Computed values for crystals of space group R3m that contain chlorine: lattice parameter a and density

With vdW-DF-cx in SIESTA 5.4.2, the lattice parameter a and density were calculated for 7 crystals of space group R3m that contain chlorine. The results are listed in the table. Unlike the other columns, the mean atomic mass is taken from the formula. No calculation is needed for it.

| crystal | mean atomic mass (u) | a (Å) | density (g/cm³) |
|---|---|---|---|
| LiAgCl2 | 46 | 4.03 | 3.2 |
| KAlNCl | 29 | 3.95 | 1.9 |
| AlAgNCl | 46 | 3.81 | 3.9 |
| AlAuNCl | 68 | 3.80 | 5.9 |
| PdBrCl | 74 | 3.68 | 5.7 |
| AlCuNCl | 35 | 3.41 | 3.7 |
| NiAgAsCl | 69 | 3.27 | 6.5 |

The lattice parameter a ranges from 3.27 Å for NiAgAsCl to 4.03 Å for LiAgCl2. When the crystals are compared, a larger lattice parameter a is usually matched by a lower density. AlAuNCl is an exception. Its lattice parameter a is larger than that of AlCuNCl (3.80 Å against 3.41 Å). Yet its density, 5.9 g/cm³, is higher than that of AlCuNCl, 3.7 g/cm³. For AlCuNCl 3.41 Å, AlAgNCl 3.81 Å, AlAuNCl 3.80 Å, a single element moves down its group. The lattice parameter a does not follow a single direction.